Listed below are 10 hydrogen interstitials and their maximum shift of a host atom and defect formation energy, each computed in SevenNet 0.13.0 with SevenNet-l3i5.

| crystal | crystal structure | defect | max. shift of a host atom (Å) | defect formation energy (eV) |
|---|---|---|---|---|
| MgO | rock salt | H interstitial, cell of 33 atoms | 0.1 | 3.361 |
| GaAl3N4 | Pm-3m | H interstitial, cell of 33 atoms | 0.2 | 2.219 |
| Mg3CdF8 | Pmmm | H interstitial, cell of 37 atoms | 0.6 | 1.951 |
| MnS | R-3m | H interstitial, cell of 29 atoms | 0.2 | 1.227 |
| Hf3NbO8 | Pmm2 | H interstitial, cell of 25 atoms | 0.9 | 1.188 |
| Cd3As2 | P4_2/nmc | H interstitial, cell of 41 atoms | 0.8 | 0.580 |
| Zn4S3O | P-43m | H interstitial, cell of 33 atoms | 1.0 | 0.159 |
| Zr2SiC | Pmc2_1 | H interstitial, cell of 33 atoms | 0.2 | −0.077 |
| BaEuSi4 | P-3m1 | H interstitial, cell of 25 atoms | 0.2 | −0.117 |
| MgSc7 | P-6m2 | H interstitial, cell of 25 atoms | 0.0 | −1.269 |

Of the crystals listed, the H interstitial in MgO has the highest defect formation energy, 3.361 eV, and the H interstitial in MgSc7 has the lowest defect formation energy, −1.269 eV. No tendency linking the defect formation energy to the maximum shift of a host atom could be identified from these data.